## The effective electron mass, minimum direct gap and volume per atom of crystals that contain gallium

Calculated effective electron mass, minimum direct gap and volume per atom are given for 15 crystals that contain gallium. The calculations were done with PBE in the unnamed plane-wave code.

```
crystal      structure  electron mass (mₑ)  minimum direct gap (eV)  volume per atom (Å³)
AlGa2InS6           Cm                 0.2                      1.1                  22.4
YSc2Ga2N5          R3m                 0.4                      1.5                  11.4
YScGa2N4            Cm                 0.2                      1.3                  11.8
YSc3GaN5           R3m                 0.3                      1.3                  11.8
Al3Ga3As4P2         Cm                 0.1                      1.3                  22.6
Al2Ga3InN6       P-4m2                 0.2                      1.4                  12.0
Ga2AsP           P-4m2                 0.1                      0.8                  22.2
Sr6GaN5       P6_3/mcm                 0.3                      0.3                  21.2
AlGaO3             R32                 0.3                      3.9                   9.4
YGa5N6            P3m1                 0.2                      1.5                  12.8
Al5GaN6             Cm                 0.3                      3.6                  10.8
Ga3In2P5            C2                 0.1                      1.0                  22.9
AlGa3In2P6        P3m1                 0.1                      0.7                  22.7
Zn4GaInO7     P6_3/mmc                 0.2                      1.0                  12.3
Ti2GaNi2P          R3m                 1.0                      0.5                  14.6
```

The volume per atom and the minimum direct gap tend to move in opposite directions. A larger volume per atom is mostly found with a smaller minimum direct gap. Against this tendency, the minimum direct gap of Ga3In2P5 (1.0 eV) is larger than that of Sr6GaN5 (0.3 eV), although Ga3In2P5 has a larger volume per atom (22.9 Å³ against 21.2 Å³). The tendency is likewise broken by Al3Ga3As4P2 and Ti2GaNi2P. For Al3Ga3As4P2, a volume per atom of 22.6 Å³ is obtained. For Ti2GaNi2P, 14.6 Å³ is obtained. So Al3Ga3As4P2 has the larger volume per atom. Its minimum direct gap of 1.3 eV is still larger than that of Ti2GaNi2P (0.5 eV). At the top of the range in minimum direct gap stands AlGaO3, with 3.9 eV. At the bottom stands Sr6GaN5, with 0.3 eV. Of these crystals, 6 contain aluminium. Their mean minimum direct gap is 2.0 eV. For the others, it is 1.0 eV.